Calculated effective hole mass and effective electron mass of single layers that contain selenium

For 13 single layers that contain selenium, effective hole mass and effective electron mass were calculated with GLLB-SC using GPAW. The results are given below. All structures were first relaxed with PBE and then used as input.

| crystal | hole mass (mₑ) | electron mass (mₑ) |
|---|---|---|
| BiSbSe3 | 0.63 | 0.140 |
| GePb3TeSe2S | 0.28 | 0.164 |
| ScBiSb2Te4Se2 | 0.82 | 0.179 |
| GaInSe2 | 3.13 | 0.195 |
| GeSeS | 0.64 | 0.276 |
| GaSe | 0.48 | 0.295 |
| SnSeS | 0.40 | 0.367 |
| ZrSe2 | 0.23 | 0.410 |
| HfSeS | 0.26 | 0.427 |
| ZrSeS | 0.24 | 0.434 |
| MoTeSe | 0.78 | 0.586 |
| Mg2SnSe6S | 0.67 | 0.622 |
| Mo2Te2SeS | 2.12 | 0.636 |

Effective electron mass and effective hole mass show no consistent connection in these data. Of all entries, Mo2Te2SeS shows the largest effective electron mass (0.636 mₑ) and BiSbSe3 the smallest (0.140 mₑ).